## Table of band gap and effective electron mass for crystals of space group P3m1

The table lists the band gap and effective electron mass of 9 crystals of space group P3m1, calculated with PBEsol+D3(BJ) in Quantum ESPRESSO 7.5. These calculations use structures previously relaxed with PBEsol.

<table>
<tr><th>crystal</th><th>band gap (eV)</th><th>electron mass (mₑ)</th></tr>
<tr><td>Al6As5P</td><td>1.276</td><td>0.32</td></tr>
<tr><td>AlGaInN3</td><td>0.795</td><td>0.13</td></tr>
<tr><td>Mg8SeS7</td><td>2.653</td><td>0.25</td></tr>
<tr><td>AlBSbP</td><td>0.590</td><td>0.26</td></tr>
<tr><td>Mg3ZnSiGeO8</td><td>3.349</td><td>0.36</td></tr>
<tr><td>AlGaInP3</td><td>1.068</td><td>0.12</td></tr>
<tr><td>Mg6TeSeS4</td><td>1.111</td><td>0.23</td></tr>
<tr><td>Ga6As5P</td><td>0.582</td><td>0.04</td></tr>
<tr><td>Al2GaIn3P6</td><td>0.808</td><td>0.13</td></tr>
</table>

The effective electron mass and the band gap mostly increase together across the table. AlBSbP and AlGaInP3 go the other way. AlBSbP has the larger effective electron mass, 0.26 mₑ against 0.12 mₑ, and still its band gap is smaller, 0.590 eV against 1.068 eV.